The maximum atomic spin moments were calculated for 10 crystals that contain zinc. The method is r2SCAN. The program is VASP. The crystal structures were relaxed beforehand with a different method, PBE+U. Note on the mean atomic mass: it is taken from the formula. It was not calculated.

| crystal | max. spin moment of an atom (μB) | mean atomic mass (u) |
|---|---|---|
| MnZnInO4 (Imma) | 3.8 | 43 |
| Rb3Mn2ZnF9 (P6_3/mmc) | 4.6 | 40 |
| MnZn3Ni4O8 (C2/m) | 4.5 | 38 |
| ZnFeAgF6 (P321) | 4.3 | 38 |
| ZnCrGeO4 (Pnma) | 3.7 | 36 |
| ZnCr3InO8 (P6_3mc) | 2.5 | 36 |
| ZnCr2Co3O8 (C2) | 2.6 | 34 |
| Mn2Zn2CrO8 (Pmn2_1) | 2.9 | 32 |
| K2VZnO4 (Cmc2_1) | 0.9 | 32 |
| K2ZnCrF7 (Imma) | 2.9 | 30 |

The maximum atomic spin moment is largest for Rb3Mn2ZnF9 (4.6 μB) and smallest for K2VZnO4 (0.9 μB). The maximum atomic spin moment and the mean atomic mass tend to rise together. A larger maximum atomic spin moment mostly goes with a higher mean atomic mass. Mn2Zn2CrO8 is an exception. Its maximum atomic spin moment is larger than that of ZnCr3InO8 (2.9 μB against 2.5 μB). But its mean atomic mass is lower: 32 u against 36 u. The mean maximum atomic spin moment is 3.9 μB for the crystals that contain manganese. There are 4 of them. The mean for all other crystals is 2.8 μB.